# Computed maximum gap near the Fermi level and distance to the site's neighbours for point defects in crystals that contain tungsten

We tabulate the maximum gap near the Fermi level and distance to the site's neighbours for 8 point defects in crystals that contain tungsten. Every entry was calculated. The method is PBE, and the program is GPAW.

\begin{tabular}{lrrrr}
\hline
crystal & crystal structure & defect & max. gap near the Fermi level (eV) & mean distance to neighbours (Å) \\
\hline
WTe2 & – & 8.33\% Bi, sheet & 0.33 & 2.997 \\
WSBr & F-43m & Re-doped, cell of 24 atoms & 0.44 & 2.344 \\
WO3 & P6/mmm & 11.1\% Ta & 0.70 & 1.976 \\
WTeSe & – & 25\% Nb, sheet & 1.22 & 2.685 \\
WSe2 & – & Sb-doped, sheet, cell of 36 atoms & 1.36 & 2.785 \\
WTeO6 & R-3 & Mo-doped, +1\% biaxial strain in the (0001) plane, cell of 32 atoms & 1.49 & 1.908 \\
WS2 & – & 12.5\% As, sheet & 1.52 & 2.586 \\
W3Se2S4 & – & 25\% Sb, sheet & 1.56 & 2.803 \\
\hline
\end{tabular}

The distance to the site's neighbours ranges from 1.908 Å to 2.997 Å. The low end is Mo-doped WTeO6. The high end is WTe2 with 8.33% Bi. Knowing the distance to the site's neighbours does not help to predict the maximum gap near the Fermi level for these crystals.